## Crystals with the rutile structure: density, lattice parameter c and mean nearest-neighbour distance

Calculated values (revPBE+D3(BJ), CP2K 2026.2) of the density, lattice parameter c and mean nearest-neighbour distance are listed for 6 crystals with the rutile structure. The column of mean atomic mass is derived from the formula alone.

| crystal | density (g/cm³) | c (Å) | mean nearest-neighbour distance (Å) | mean atomic mass (u) |
|---|---|---|---|---|
| SiSe2 | 5.046 | 3.61 | 2.42 | 62.01 |
| SiS2 | 3.095 | 3.34 | 2.23 | 30.74 |
| MgF2 | 2.989 | 3.15 | 2.01 | 20.77 |
| SnO2 | 6.661 | 3.27 | 2.08 | 50.24 |
| ZnF2 | 4.713 | 3.20 | 2.04 | 34.46 |
| SiO2 | 4.250 | 2.68 | 1.77 | 20.03 |

Crystals with a higher density mostly have a higher mean atomic mass as well. Counterexample: SnO2 and SiSe2. Density: 6.661 g/cm³ and 5.046 g/cm³. Mean atomic mass: 50.24 u and 62.01 u. So SnO2 has the higher density and yet the lower mean atomic mass. Although the atoms of SiSe2 are heavier than those of SnO2, SiSe2 is less dense. Its volume per atom is 20.404 Å³, compared with 12.524 Å³ for SnO2, and this difference more than compensates for the greater mass.